# Crystals of space group I-42m that contain selenium and their volume per atom, band gap, maximum zone-centre phonon frequency without LO shift and lattice parameter c

We calculated the volume per atom, band gap, maximum zone-centre phonon frequency without LO shift and lattice parameter c of 6 crystals of space group I-42m that contain selenium with PBE, using the unnamed code, and the results are collected in the table.

| crystal | volume per atom (Å³) | band gap (eV) | max. phonon at Γ, no LO shift (cm⁻¹) | c (Å) |
|---|---|---|---|---|
| Cu2ZnSnSe4 | 23.9 | 0.0 | 212.8 | 11.524 |
| CdCu2GeSe4 | 23.9 | 0.0 | 245.9 | 11.238 |
| CdAu2GeSe4 | 27.0 | 0.0 | 230.2 | 11.954 |
| CdAg2GeSe4 | 27.3 | 0.0 | 248.7 | 12.238 |
| Zn2InCuSe4 | 24.5 | 0.2 | 206.5 | 11.631 |
| Li2CdGeSe4 | 25.2 | 1.3 | 340.6 | 11.707 |

If we change only one element and move it down its group, the volume per atom does not change in one direction: CdCu2GeSe4 23.9 Å³, CdAg2GeSe4 27.3 Å³, CdAu2GeSe4 27.0 Å³. There is a tendency here: where the volume per atom is larger, the lattice parameter c is mostly larger as well. Among the crystals, 3 contain copper. Their mean volume per atom is 24.1 Å³, whereas that of the others is 26.5 Å³.